Computed volumes per atom of crystals of space group P-6m2

For 9 crystals of space group P-6m2, volumes per atom were calculated with PET-OMat-S in UPET. The table sums up what came out. Unlike the other columns, mean atomic mass follows from the chemical formula alone.

```json
[
  {"crystal": "Ta2VN3", "mean atomic mass (u)": 75.8, "volume per atom (Å³)": 10.24},
  {"crystal": "Ni2CuSn", "mean atomic mass (u)": 74.9, "volume per atom (Å³)": 15.32},
  {"crystal": "RhRu5", "mean atomic mass (u)": 101.4, "volume per atom (Å³)": 13.81},
  {"crystal": "ZrAlInC", "mean atomic mass (u)": 61.3, "volume per atom (Å³)": 17.02},
  {"crystal": "Lu2AlAs3", "mean atomic mass (u)": 100.3, "volume per atom (Å³)": 22.23},
  {"crystal": "Al6NiPt", "mean atomic mass (u)": 52.0, "volume per atom (Å³)": 15.59},
  {"crystal": "Ga6CoCu", "mean atomic mass (u)": 67.6, "volume per atom (Å³)": 16.04},
  {"crystal": "WMoSb2", "mean atomic mass (u)": 130.8, "volume per atom (Å³)": 20.11},
  {"crystal": "Ti2AlAs3", "mean atomic mass (u)": 57.9, "volume per atom (Å³)": 18.12}
]
```

There is no obvious pattern connecting mean atomic mass with volume per atom in the table. Ta2VN3 and Ni2CuSn have nearly the same mean atomic mass (75.8 u and 74.9 u), but their values for volume per atom differ clearly: 10.24 Å³ against 15.32 Å³.